Calculated band gap, mean nearest-neighbour distance and density of states near the Fermi level of films that contain indium

For 7 films that contain indium, I calculated the band gap, mean nearest-neighbour distance and density of states near the Fermi level with PBEsol in Quantum ESPRESSO 7.5. The results are in the table below.

```
crystal          crystal structure                     film  band gap (eV)  mean nearest-neighbour distance (Å)  DOS within 0.2 eV of the Fermi level (states/eV per atom)
Sc2AlIn3N6(100)                  –  10 Å, Al at the surface           0.00                                2.112                                                        0.2
Li5In4(11-20)                P-3m1                    7.1 Å           0.00                                2.847                                                        0.4
InAgSe2(100)                P4/nmm                    3.9 Å           0.00                                2.541                                                        0.2
InB2N3(110)                      –   8 Å, In at the surface           0.00                                1.657                                                        0.3
Li3In2(10-11)                 R-3m                    7.8 Å           0.00                                2.872                                                        0.4
Y2In(10-10)               P6_3/mmc                    4.6 Å           0.00                                3.093                                                        1.2
Sc2In(10-10)              P6_3/mmc                    8.6 Å           0.00                                2.924                                                        1.0
```

Crystals with a higher density of states near the Fermi level tend, on the whole, to have a larger mean nearest-neighbour distance as well. An exception can be seen in InB2N3(110), whose density of states near the Fermi level (0.3 states/eV per atom) is higher than that of InAgSe2(100) (0.2 states/eV per atom), while its mean nearest-neighbour distance (1.657 Å) is smaller than that of InAgSe2(100) (2.541 Å).